**Worked example: minimum direct gap, electron affinity and ionisation energy for films that contain germanium**

The minimum direct gap, electron affinity and ionisation energy of 13 films that contain germanium are given below. These values come from calculations with HSE06@PBE in GPAW. Before these calculations, all structures had been relaxed with PBEsol.

```
crystal             crystal structure              film  minimum direct gap (eV)  electron affinity (eV)  ionisation energy (eV)
GeC(10-10)                   wurtzite  14.0 Å, H-capped                      3.4                     1.4                     4.9
RbGeCl3(100)                   P2_1/m            21.9 Å                      4.7                     1.8                     6.4
SiGe(11-20)                      P3m1   3.9 Å, H-capped                      2.8                     2.6                     5.4
SiGe3(10-10)                   P6_3mc   3.4 Å, H-capped                      2.4                     2.9                     5.3
SiGe4(001)                       C2/m   8.5 Å, H-capped                      2.2                     3.2                     5.2
SiGe7(110)                       C2/m  13.0 Å, H-capped                      1.1                     3.6                     4.7
Al2SiGeO7(010)                     Cm            11.8 Å                      4.9                     3.7                     8.5
Ge3Sn3Te3SeS2(010)                 Cm            18.6 Å                      0.8                     3.9                     4.7
GeSe(11-20)                       R3m             7.8 Å                      1.2                     3.9                     5.1
PbGeO3(001)                      C2/m            13.4 Å                      2.3                     4.0                     6.2
Ge4Sn2Te3Se3(010)                  Cm            18.8 Å                      0.7                     4.0                     4.6
ZnGeO3(11-20)                     R-3             5.0 Å                      3.8                     4.7                     8.5
Si3GeO8(001)                     Immm             9.1 Å                      4.2                     4.7                     8.8
```

Does the electron affinity follow the ionisation energy? For these crystals, no clear pattern emerges.